In VASP, with PBEsol, the Fermi velocity and density of states near the Fermi level were calculated for 11 crystals of space group P4mm, and the table reports the results. Structures used here come from an earlier relaxation with PBE. Mean atomic masses in the table follow directly from the formulas and are not results of the calculations.

| crystal | mean Fermi velocity (×10⁵ m/s) | DOS within 0.2 eV of the Fermi level (states/eV per atom) | mean atomic mass (u) |
|---|---|---|---|
| InCuO2 | 5.0 | 0.356 | 52.59 |
| TiAlNiRu | 3.8 | 0.382 | 58.65 |
| ZrInNiAu | 5.4 | 0.439 | 115.43 |
| ZrInAuPd | 5.2 | 0.455 | 127.36 |
| MnAlCoCu | 4.4 | 0.482 | 51.10 |
| MnAlNiPd | 4.9 | 0.541 | 61.76 |
| ZrInFeAu | 3.6 | 0.556 | 114.71 |
| ZrInCoAu | 3.5 | 0.634 | 115.49 |
| ScTaFeCo | 2.8 | 0.668 | 85.17 |
| Ti2ZnPd | 3.0 | 0.683 | 66.88 |
| ZrMnInAu | 3.3 | 0.788 | 114.49 |

Taken over the whole table, a lower density of states near the Fermi level is mostly found together with a higher Fermi velocity. An exception is ZrInNiAu against InCuO2: ZrInNiAu has the higher Fermi velocity of the two (5.4 ×10⁵ m/s against 5.0 ×10⁵ m/s), yet its density of states near the Fermi level of 0.439 states/eV per atom is higher than that of InCuO2 (0.356 states/eV per atom).